Sheets that contain antimony compared by energy above the bulk and band gap

The following 17 sheets that contain antimony were calculated with PBE+D3(BJ), using GPAW. For each crystal the table shows the energy above the bulk and band gap.

| crystal | form | energy above the bulk (J/m²) | band gap (eV) |
|---|---|---|---|
| AgSbBr4 | single layer | 0.213 | 1.42 |
| SrSbSe3 | 2 layers | 0.267 | 1.32 |
| Bi2Sb2Te2Se3S | single layer | 0.401 | 1.01 |
| YBi2SbS6 | 2 layers | 0.339 | 0.84 |
| Bi2Sb4Te6Se3 | single layer | 0.435 | 0.76 |
| SbAsTeSe2 | 2 layers | 0.461 | 0.43 |
| Bi2Sb4Te7Se2 | 2 layers | 0.437 | 0.39 |
| Sb6Te6Se2S | 2 layers | 0.485 | 0.38 |
| ScBiSb2Te6 | 2 layers | 0.476 | 0.37 |
| Sb4SeS5 | 2 layers | 0.368 | 0.36 |
| SbP | 4 layers | 0.782 | 0.00 |
| Sb4Te3Se2S | 3 layers | 0.484 | 0.00 |
| Al2SbAs | 3 layers | 0.455 | 0.00 |
| VMn2SbTe5 | 2 layers | 0.665 | 0.00 |
| CdPtSb3 | 3 layers | 0.923 | 0.00 |
| CuSbPCl | 4 layers | 0.875 | 0.00 |
| HfSbCl | single layer | 0.407 | 0.00 |

The band gap and the energy above the bulk tend to move in opposite directions here: a larger band gap usually comes with a lower energy above the bulk. Sb6Te6Se2S and HfSbCl go against this trend. Sb6Te6Se2S has the larger band gap of the two (0.38 eV against 0.00 eV), yet its energy above the bulk (0.485 J/m²) is higher than that of HfSbCl (0.407 J/m²).